## Results for crystals of space group P-43m that contain germanium: Poisson's ratio, band gap and formation energy

The table below lists the Poisson's ratio, band gap and formation energy of 11 crystals of space group P-43m that contain germanium, all calculated with r2SCAN in the unnamed code.

| crystal | Poisson's ratio | band gap (eV) | formation energy (eV/atom) |
|---|---|---|---|
| Ti4Ni3PtGe4 | 0.2756 | 0.40 | -0.7919 |
| GeSn4C3 | 0.2449 | 0.00 | 0.7592 |
| Sc4Au4GeSn3 | 0.2891 | 0.26 | -0.8354 |
| Ge3Sn5 | 0.2413 | 0.00 | 0.0424 |
| Si3Ge4Sn | 0.2078 | 0.50 | 0.0590 |
| Ge5C3 | 0.1876 | 0.00 | 0.5709 |
| Ti4NiPt3Ge4 | 0.3068 | 0.81 | -0.9088 |
| Sc4Au4Ge3Sn | 0.3051 | 0.34 | -0.7951 |
| Si4GeSn3 | 0.2226 | 0.21 | 0.1411 |
| Si5Ge3 | 0.2026 | 0.70 | 0.0108 |
| Si3Ge5 | 0.1969 | 0.64 | 0.0113 |

The Poisson's ratio ranges from 0.1876 for Ge5C3 up to 0.3068 for Ti4NiPt3Ge4. On the whole, the formation energy and the Poisson's ratio move in opposite directions: a higher formation energy tends to come with a lower Poisson's ratio. GeSn4C3 and Si3Ge5 go the other way. Although the formation energy of GeSn4C3 (0.7592 eV/atom) is higher than that of Si3Ge5 (0.0113 eV/atom), the Poisson's ratio of GeSn4C3 (0.2449) is higher than that of Si3Ge5 (0.1969).